We calculated the density and volume per atom of 10 crystals of four elements. The method was MACE-MPA-0+D3(BJ). The calculations ran in MACE 0.3.16. The mean atomic mass comes from the formula alone. No calculation was needed for it.

| crystal | density (g/cm³) | mean atomic mass (u) | volume per atom (Å³) |
|---|---|---|---|
| Al2GaInSb4 (Pmm2) | 4.99 | 90.7 | 30.2 |
| GaIn5As3P3 (Pm) | 5.07 | 80.1 | 26.3 |
| Ga4Sb2AsP (P-4m2) | 5.25 | 78.5 | 24.8 |
| LaLuNb2O8 (C2) | 6.73 | 52.3 | 12.9 |
| ZrHf2TiO8 (I-42m) | 7.84 | 52.0 | 11.0 |
| AlGaAg2O4 (R-3m) | 6.67 | 47.1 | 11.7 |
| Al2GaInS6 (R3) | 3.89 | 43.1 | 18.4 |
| LiNb2AgO6 (R3) | 5.59 | 39.7 | 11.8 |
| MgHfAl2O6 (P4/mmm) | 6.15 | 35.3 | 9.5 |
| K2CaC2O6 (R-3m) | 2.57 | 21.7 | 14.0 |

The volume per atom ranges from 9.5 Å³ for MgHfAl2O6 to 30.2 Å³ for Al2GaInSb4. Compare the density with the volume per atom. Where the density is higher, the volume per atom tends to be smaller.

Not every pair follows the trend. For GaIn5As3P3, the density is 5.07 g/cm³ and the volume per atom is 26.3 Å³. For K2CaC2O6, they are 2.57 g/cm³ and 14.0 Å³. So GaIn5As3P3 has the higher density but the larger volume per atom. GaIn5As3P3 has the larger volume per atom. Still, it is the denser of the two. Its atoms are heavier on average, 80.1 u against 21.7 u for K2CaC2O6. Density is mean atomic mass over volume per atom, so this explains the result. Take the 6 crystals that contain oxygen. Their volumes per atom average 11.8 Å³. The remaining crystals average 24.9 Å³.